### Point defects in crystals that contain aluminium compared by distance to the site's neighbours and change in volume per atom

Below you'll find distance to the site's neighbours and change in volume per atom for 16 point defects in crystals that contain aluminium. These are calculated values (SevenNet-l3i5, run in SevenNet).

| crystal | crystal structure | defect | mean distance to neighbours (Å) | change in volume (%) |
|---|---|---|---|---|
| AlGa3Sb4 | P-43m | 25% Ge | 2.516 | −6.24 |
| Al2GaSb2As | P3m1 | Si-doped, cell of 24 atoms | 2.467 | −1.75 |
| YAlGaN3 | Cm | Si-doped, cell of 36 atoms | 1.780 | −1.50 |
| Hf4AlN3 | P6_3/mmc | 16.7% Si | 3.056 | −0.73 |
| Al3GaIn2N6 | P31m | Si-doped, cell of 36 atoms | 1.826 | −0.52 |
| Al3Ga2SbAs4 | R3m | Zn-doped, cell of 30 atoms | 2.545 | −0.25 |
| V4AlC3 | P6_3/mmc | 5.56% B | 2.175 | 0.10 |
| AlGa2In3As6 | P-4m2 | Ge-doped, cell of 24 atoms | 2.566 | 0.22 |
| AlGaO3 | R3c | Ge-doped, cell of 40 atoms | 1.954 | 0.31 |
| GaAlN2 | Cm | Zn-doped, cell of 32 atoms | 2.031 | 0.71 |
| AlNi | CsCl type | 25% Ga | 2.506 | 0.73 |
| Sc3Ta3Al2N2 | Amm2 | In-doped, cell of 30 atoms | 3.053 | 0.78 |
| ScAl2 | cubic Laves | Cd-doped, cell of 24 atoms | 2.724 | 1.20 |
| Al2AsP | P-4m2 | Ge-doped, cell of 32 atoms | 2.460 | 1.22 |
| AlIn2AsP2 | P3m1 | Te-doped, cell of 24 atoms | 2.838 | 1.90 |
| Al2GaB3N6 | P3m1 | Ge-doped, cell of 48 atoms | 1.897 | 2.70 |

The largest change in volume per atom here belongs to Ge-doped Al2GaB3N6, at 2.70 %. The smallest change in volume per atom belongs to AlGa3Sb4 with 25% Ge, at −6.24 %. In this set, knowing the distance to the site's neighbours doesn't tell you much about the change in volume per atom. For the 3 crystals that contain antimony, the mean change in volume per atom is −2.75 %. For all the others it is 0.55 %.